### Crystals that contain caesium: elastic constant C33, Poisson's ratio, effective electron mass and shear modulus

For 7 crystals that contain caesium, the elastic constant C33, Poisson's ratio, effective electron mass and shear modulus listed here come from calculations with PBE, carried out in VASP.

\begin{tabular}{lrrrrr}
\hline
crystal & structure & C33 (GPa) & Poisson's ratio & electron mass (mₑ) & shear modulus (GPa) \\
\hline
CsS2O6 & R-3m & 230.7 & 0.283 & 0.25 & 61.49 \\
CsScPBr & R3m & 63.2 & 0.283 & 0.81 & 15.86 \\
CsLiS & P6\_3/mmc & 47.2 & 0.224 & 0.34 & 15.96 \\
Cs2GaAgCl6 & P-3m1 & 30.1 & 0.313 & 0.73 & 4.13 \\
CsK3I2Br2 & I4/mmm & 27.0 & 0.281 & 0.38 & 5.49 \\
CsRbICl & P4mm & 10.3 & 0.286 & 0.40 & 4.26 \\
CsAu3O2 & P-3m1 & 9.9 & 0.393 & 1.42 & 2.11 \\
\hline
\end{tabular}

As a rule, crystals with a larger effective electron mass here have a lower shear modulus, though the pattern is not without exceptions. The comparison between CsScPBr and CsRbICl breaks the pattern. The effective electron mass is 0.81 mₑ for CsScPBr and 0.40 mₑ for CsRbICl, but the shear modulus of CsScPBr, 15.86 GPa, is higher than the 4.26 GPa found for CsRbICl. At one end of the range stands CsAu3O2, whose effective electron mass of 1.42 mₑ is the largest here. At the other end is CsS2O6, with 0.25 mₑ.